### Work function and surface energy of films with (100) faces

This table gives calculated values of work function and surface energy for 13 films with (100) faces. The calculations were done with PBEsol in PySCF.

```
crystal	crystal structure	film	work function (eV)	surface energy (J/m²)
Re2SiGe(100)	P2_1	9.6 Å	4.67	2.1
WMoB2(100)	I-4m2	4.7 Å	4.62	4.0
WSiGe(100)	I4mm	4.9 Å	4.99	2.4
PdPtSiGe(100)	Pmn2_1	5.4 Å	4.66	1.6
RuPb2(100)	rutile	13.5 Å	3.94	1.1
Al5SbAs4(100)	I-4m2	6.1 Å	4.79	0.8
SnSb(100)	I-4m2	6.0 Å	4.11	0.3
Pt2SiGe(100)	Pmn2_1	7.2 Å	4.82	1.6
NbP2(100)	C2/m	15.4 Å	3.84	2.4
HfMoSi(100)	Pnma	10.4 Å	3.42	3.3
Si2Sn(100)	I4/mmm	5.0 Å	4.43	0.6
Pt2Si(100)	I4/mmm	9.8 Å	5.43	2.0
LaInRh2Sb(100)	I4mm	4.4 Å	4.07	1.0
```

There is no clear link between the work function and the surface energy among these crystals. If we pick out the 3 crystals that contain platinum, their average work function is 4.97 eV. For the others, it is 4.29 eV.